### Table of effective hole mass and minimum direct gap for crystals that contain thallium

We consider 6 crystals that contain thallium. Their effective hole mass and minimum direct gap were calculated with GPAW at the SCAN level and are listed below.

| crystal | structure | hole mass (mₑ) | minimum direct gap (eV) |
|---|---|---|---|
| Tl2Te5 | I4/m | 0.27 | 0.405 |
| MgZrTlIr | F-43m | 0.48 | 1.394 |
| TlF | rock salt | 0.49 | 2.251 |
| CsTlI2 | P-3m1 | 1.21 | 3.315 |
| CsTlBr2 | P-3m1 | 1.57 | 3.595 |
| Tl2SiF6 | Fm-3m | 1.17 | 5.270 |

In general, a larger minimum direct gap goes together with a larger effective hole mass. Not every pair follows this pattern. For Tl2SiF6 the minimum direct gap is 5.270 eV and for CsTlI2 it is 3.315 eV, so Tl2SiF6 has the larger minimum direct gap, yet the effective hole mass of Tl2SiF6, 1.17 mₑ, is smaller than the 1.21 mₑ of CsTlI2. Tl2SiF6 shows the largest minimum direct gap in the table (5.270 eV), while the smallest belongs to Tl2Te5 (0.405 eV).